Calculated Fermi velocities for a set of crystals of space group R-3m

Calculations with Quantum ESPRESSO at the PW91 level supply the Fermi velocities of the 8 crystals of space group R-3m assembled in the table. The crystal structures used here had previously been relaxed with PBE. The column of mean atomic masses derives from the formulas and not from the calculations.

| crystal | mean atomic mass (u) | mean Fermi velocity (×10⁵ m/s) |
|---|---|---|
| SnPb | 163.0 | 12.6 |
| TaBiS2 | 113.5 | 4.3 |
| Hf2CN | 95.7 | 8.9 |
| YTaS2 | 83.5 | 3.9 |
| TiPtN2 | 67.7 | 3.8 |
| Zr2CN | 52.1 | 8.0 |
| CoPdO2 | 49.3 | 4.5 |
| Ti2CN | 30.4 | 5.9 |

Within this table, the mean atomic mass and the Fermi velocity show no clear relation to each other. Replacing one element by the next heavier member of its group, as in Ti2CN 5.9 ×10⁵ m/s, Zr2CN 8.0 ×10⁵ m/s, Hf2CN 8.9 ×10⁵ m/s, raises the Fermi velocity each time. The highest Fermi velocity in the set belongs to SnPb (12.6 ×10⁵ m/s), and the lowest to TiPtN2 (3.8 ×10⁵ m/s).